# Band gap, electron affinity and ionisation energy for a set of films that contain arsenic

The values in the table below are the band gap, electron affinity and ionisation energy of 9 films that contain arsenic, calculated with SCAN using VASP. For the structures, I took the ones previously relaxed with r2SCAN.

```
crystal,crystal structure,film,band gap (eV),electron affinity (eV),ionisation energy (eV)
Sr3As4(010),Fdd2,8.9 Å,0.9,2.524,3.398
Al6SbAs3P2(010),Cm,18.2 Å,1.6,3.719,5.331
AlGa2Sb2As(11-20),P3m1,4.2 Å,1.5,3.728,5.241
AlIn2As2P(010),Imm2,18.7 Å,1.2,3.960,5.152
In2AsP(11-20),R3m,8.5 Å,1.3,3.968,5.264
In3SbAsP(010),Cm,6.5 Å,0.6,4.444,5.054
B3SbAs2(010),Imm2,10.5 Å,0.2,4.674,4.888
Ga2InAs3(010),Imm2,6.2 Å,0.3,4.858,5.168
Al3Ga2As5(11-20),R3m,6.0 Å,0.5,4.919,5.469
```

No crystal in the table has an electron affinity above that of Al3Ga2As5(11-20), which is 4.919 eV, or below that of Sr3As4(010), which is 2.524 eV. The electron affinity tends to move opposite to the band gap, in the sense that crystals whose band gap is larger mostly have a smaller electron affinity. An example that does not follow the pattern is AlGa2Sb2As(11-20), whose band gap of 1.5 eV exceeds the 0.9 eV of Sr3As4(010), while the electron affinity of AlGa2Sb2As(11-20) (3.728 eV) is larger than that of Sr3As4(010) (2.524 eV).